For each of 10 films that contain arsenic, the table gives the electron affinity and band gap, computed with PW91 using the SIESTA 5.4.2 code. Each structure had first been relaxed with PBEsol, a separate method from that used for the calculations themselves.

```
crystal           crystal structure                    film  electron affinity (eV)  band gap (eV)
Ga2In2As3P(010)                  Cm                  10.3 Å                     4.0           0.90
Ga3SbAs2(100)                    C2                   6.2 Å                     4.6           0.27
K4ZnAsP(11-20)                  R3m                   5.6 Å                     0.6           0.98
InAs(110)               zinc blende                   6.5 Å                     4.4           0.46
ZnSnSbAs(11-20)                 R3m                   4.3 Å                     4.1           0.72
VZn2BAs4(100)                   I-4                   5.3 Å                     4.5           0.29
AlGa2AsP2(11-20)               P3m1                   7.8 Å                     4.1           1.18
Si4AsN3O2(110)                    –  9 Å, As at the surface                     4.6           0.87
Ga2AsN(11-20)                  P3m1                   3.6 Å                     3.2           2.06
In3SbAs2(100)                 I-4m2                   8.9 Å                     3.9           0.78
```

If the table is split in two, the 3 crystals that contain phosphorus average 2.9 eV in electron affinity, while the remaining ones average 4.2 eV. Where the electron affinity is larger, the band gap is usually smaller. One pair that breaks the pattern is AlGa2AsP2(11-20) and In3SbAs2(100). Although AlGa2AsP2(11-20) has a larger electron affinity (4.1 eV, compared with 3.9 eV for In3SbAs2(100)), its band gap is larger (1.18 eV, compared with 0.78 eV).